This table collects the Fermi velocity, volume per atom and formation energy of 13 crystals with the Heusler structure. The values come from r2SCAN+SOC calculations carried out in the unnamed code.

<table>
<tr><th>crystal</th><th>mean Fermi velocity (×10⁵ m/s)</th><th>volume per atom (Å³)</th><th>formation energy (eV/atom)</th></tr>
<tr><td>TiTaCu2</td><td>2.0</td><td>14.51</td><td>0.09</td></tr>
<tr><td>PtRu2W</td><td>3.7</td><td>14.70</td><td>0.20</td></tr>
<tr><td>AgRu2W</td><td>3.2</td><td>14.88</td><td>0.36</td></tr>
<tr><td>TiZnPt2</td><td>4.6</td><td>14.92</td><td>−0.79</td></tr>
<tr><td>ScZn2Ru</td><td>3.7</td><td>15.11</td><td>−0.28</td></tr>
<tr><td>ScGa2Ru</td><td>5.7</td><td>15.28</td><td>−0.57</td></tr>
<tr><td>InRu2W</td><td>1.8</td><td>15.50</td><td>0.10</td></tr>
<tr><td>ScRuGe2</td><td>4.5</td><td>15.80</td><td>−0.39</td></tr>
<tr><td>TiZnAg2</td><td>4.4</td><td>16.06</td><td>0.01</td></tr>
<tr><td>TiTaMo2</td><td>4.9</td><td>16.19</td><td>−0.11</td></tr>
<tr><td>Ta2GaMo</td><td>2.5</td><td>16.53</td><td>−0.05</td></tr>
<tr><td>TiTaNb2</td><td>4.1</td><td>17.75</td><td>0.05</td></tr>
<tr><td>ScCd2Ru</td><td>3.3</td><td>18.19</td><td>−0.03</td></tr>
</table>

The volume per atom ranges from 14.51 Å³ for TiTaCu2 to 18.19 Å³ for ScCd2Ru. The data give no clear trend of formation energy with volume per atom. With almost equal volumes per atom, 14.88 Å³ for AgRu2W and 14.92 Å³ for TiZnPt2, the two crystals still differ markedly in formation energy: 0.36 eV/atom against −0.79 eV/atom. Crystals that contain tungsten, 3 in number, show a mean volume per atom of 15.03 Å³, while the others show 16.03 Å³.